For 10 films that contain carbon, the table gives the density of states near the Fermi level, work function and mean nearest-neighbour distance, as calculated with LDA in GPAW.

```json
[
  {"crystal": "Si4GeC(010)", "crystal structure": "Imm2", "film": "5.4 Å", "DOS within 0.2 eV of the Fermi level (states/eV per atom)": 0.45, "work function (eV)": 4.96, "mean nearest-neighbour distance (Å)": 2.116},
  {"crystal": "Nb2GaC(10-10)", "crystal structure": "P6_3/mmc", "film": "8.0 Å", "DOS within 0.2 eV of the Fermi level (states/eV per atom)": 0.66, "work function (eV)": 4.43, "mean nearest-neighbour distance (Å)": 2.258},
  {"crystal": "TiWC2(10-10)", "crystal structure": "R-3m", "film": "5.2 Å", "DOS within 0.2 eV of the Fermi level (states/eV per atom)": 0.47, "work function (eV)": 4.63, "mean nearest-neighbour distance (Å)": 1.968},
  {"crystal": "SiC(001)", "crystal structure": "rock salt", "film": "8.1 Å", "DOS within 0.2 eV of the Fermi level (states/eV per atom)": 0.28, "work function (eV)": 4.87, "mean nearest-neighbour distance (Å)": 2.008},
  {"crystal": "SiGe2C(11-20)", "crystal structure": "R3m", "film": "8.8 Å", "DOS within 0.2 eV of the Fermi level (states/eV per atom)": 0.31, "work function (eV)": 4.71, "mean nearest-neighbour distance (Å)": 2.063},
  {"crystal": "HfC(110)", "crystal structure": "rock salt", "film": "9.7 Å", "DOS within 0.2 eV of the Fermi level (states/eV per atom)": 0.32, "work function (eV)": 3.83, "mean nearest-neighbour distance (Å)": 2.201},
  {"crystal": "Mo3P2C(10-10)", "crystal structure": "–", "film": "8 Å, C at the surface", "DOS within 0.2 eV of the Fermi level (states/eV per atom)": 0.64, "work function (eV)": 4.54, "mean nearest-neighbour distance (Å)": 2.266},
  {"crystal": "VBC(11-20)", "crystal structure": "P-6m2", "film": "6.9 Å", "DOS within 0.2 eV of the Fermi level (states/eV per atom)": 0.62, "work function (eV)": 5.22, "mean nearest-neighbour distance (Å)": 1.791},
  {"crystal": "Ge3C(11-20)", "crystal structure": "R3m", "film": "7.1 Å", "DOS within 0.2 eV of the Fermi level (states/eV per atom)": 0.26, "work function (eV)": 4.51, "mean nearest-neighbour distance (Å)": 2.071},
  {"crystal": "RbC8(10-10)", "crystal structure": "P6/mmm", "film": "8.5 Å", "DOS within 0.2 eV of the Fermi level (states/eV per atom)": 0.54, "work function (eV)": 3.29, "mean nearest-neighbour distance (Å)": 1.580}
]
```

- The work function is largest for VBC(11-20) (5.22 eV) and smallest for RbC8(10-10) (3.29 eV).
- Sorting by work function gives no clear order in the mean nearest-neighbour distance.
- The 3 crystals that contain silicon have a mean work function of 4.85 eV, the others one of 4.35 eV.